### Films that contain sulfur: surface energy, band gap and mean nearest-neighbour distance

Below are the surface energy, band gap and mean nearest-neighbour distance of 11 films that contain sulfur, all calculated in the unnamed plane-wave code at the PBEsol level.

```
crystal         crystal structure    film  surface energy (J/m²)  band gap (eV)  mean nearest-neighbour distance (Å)
Pb3Se2S(010)                 Immm   6.0 Å                   0.18           1.23                                2.755
ZnCdSeS(11-20)                R3m   4.0 Å                   0.26           2.25                                2.367
Ag2GeTeS2(100)               Imm2   4.1 Å                   0.27           1.15                                2.307
SrS3(100)                    Aea2  16.9 Å                   0.32           0.92                                2.295
CdSO4(100)                 Pmn2_1   6.5 Å                   0.38           3.05                                1.606
MgCdSeS(11-20)               P3m1   8.3 Å                   0.42           2.30                                2.457
Li3PS4(100)                 I-42m   5.5 Å                   0.48           2.67                                2.140
MgCdS2(11-20)                P3m1   6.1 Å                   0.52           2.57                                2.417
ScInS2(11-20)            P6_3/mmc   7.3 Å                   0.64           1.27                                2.565
NaCrS2(11-20)                R-3m   5.3 Å                   0.84           0.00                                2.386
SrCu2S2(100)               I4/mmm  11.2 Å                   0.91           0.34                                2.387
```

These data show no clear trend of band gap with mean nearest-neighbour distance. Of all entries, CdSO4(100) has the largest band gap, at 3.05 eV, while NaCrS2(11-20) has the smallest, at 0.00 eV.